Calculated formation energy, maximum zone-centre phonon frequency without LO shift and mean nearest-neighbour distance for crystals that contain phosphorus

None of the numbers in this table were measured. They are the formation energy, maximum zone-centre phonon frequency without LO shift and mean nearest-neighbour distance of 18 crystals that contain phosphorus, computed with r2SCAN+D3(BJ)-ATM in the unnamed plane-wave code. Unlike the other columns, the mean atomic mass requires no calculation of the crystal. The formula alone fixes it. One limitation applies throughout: calculations like these do not establish that each crystal can be made, and some are purely hypothetical.

```
crystal	structure	mean atomic mass (u)	formation energy (eV/atom)	max. phonon at Γ, no LO shift (cm⁻¹)	mean nearest-neighbour distance (Å)
Ca2PH3O6	P-62m	17.51	-2.1436	3875.48	1.3947
AsPO4	Cmcm	28.32	-1.6854	1139.22	1.6227
NbPO4	Cmcm	31.31	-2.4162	1069.20	1.6240
TaPO4	Cmcm	45.99	-2.3604	1082.33	1.6245
InBPN	P3m1	42.65	-0.2632	921.82	1.8162
Al2PN	R3m	24.74	-0.8109	664.33	2.0217
Al2InP2N	P3m1	40.79	-0.3809	548.07	2.2474
Al3CuP2Se2	P-4m2	45.55	-0.7288	458.91	2.3748
Al3AsP2	P3m1	36.30	-0.6844	448.60	2.3767
Al2AsP	Pmn2_1	39.96	-0.6663	438.00	2.3840
Al2InAsP2	P3m1	50.94	-0.5598	441.23	2.3968
AlGa2As2P	P3m1	57.87	-0.5191	436.78	2.4006
TaPBr8	P2/m	85.12	-0.8339	259.23	2.4819
MgCdSn2P4	I-4	62.25	-0.2918	369.74	2.5218
CaCdSn2P4	I-4	64.23	-0.3454	353.53	2.5532
In4SbP3	P-43m	84.25	-0.2839	305.41	2.5998
In2SbP	P-4m2	95.59	-0.2341	283.76	2.6452
SrHgPI	Pmm2	111.52	-0.9283	335.72	2.8207
```

- The maximum zone-centre phonon frequency without LO shift ranges from 259.23 cm⁻¹ for TaPBr8 up to 3875.48 cm⁻¹ for Ca2PH3O6.
- Crystals with a larger mean nearest-neighbour distance tend to have a lower maximum zone-centre phonon frequency without LO shift.
- Compare SrHgPI and TaPBr8: the mean nearest-neighbour distance is larger for SrHgPI (2.8207 Å, against 2.4819 Å), while the maximum zone-centre phonon frequency without LO shift is higher (335.72 cm⁻¹, against 259.23 cm⁻¹).
- Of the crystals in the table, 4 contain oxygen. Their mean maximum zone-centre phonon frequency without LO shift is 1791.56 cm⁻¹, against 447.51 cm⁻¹ for the others.